The table below lists the extinction coefficient at 589 nm, formation energy, maximum atomic spin moment and volume per atom of 7 crystals that contain iron, as they were calculated with r2SCAN in VASP.

| crystal | extinction coefficient at 589 nm | formation energy (eV/atom) | max. spin moment of an atom (μB) | volume per atom (Å³) |
|---|---|---|---|---|
| Mn2FeNiO6 (R3) | 0.939 | −1.77 | 3.82 | 9.573 |
| Ti2FeNiO6 (R3) | 0.080 | −2.54 | 3.70 | 10.182 |
| TiFeO3 (R-3) | 0.263 | −2.58 | 3.71 | 10.297 |
| Fe2CoSi (F-43m) | 4.314 | −0.33 | 2.78 | 10.781 |
| Fe4Co2SiGe (Pmn2_1) | 3.897 | −0.22 | 2.80 | 11.154 |
| FeNi6Sn (P4/mmm) | 4.468 | −0.12 | 3.21 | 11.743 |
| TaFePb2O6 (P4/mmm) | 0.045 | −2.04 | 4.08 | 12.863 |

The extinction coefficient at 589 nm ranged from 0.045 for TaFePb2O6 to 4.468 for FeNi6Sn. The formation energy and the extinction coefficient at 589 nm went largely together: a higher formation energy usually came with a higher extinction coefficient at 589 nm.

One exception was TaFePb2O6: its formation energy was higher than that of TiFeO3 (−2.04 eV/atom against −2.58 eV/atom), yet its extinction coefficient at 589 nm, 0.045, was lower than the 0.263 of TiFeO3. The 4 crystals that contain oxygen had a mean extinction coefficient at 589 nm of 0.332, the others one of 4.226.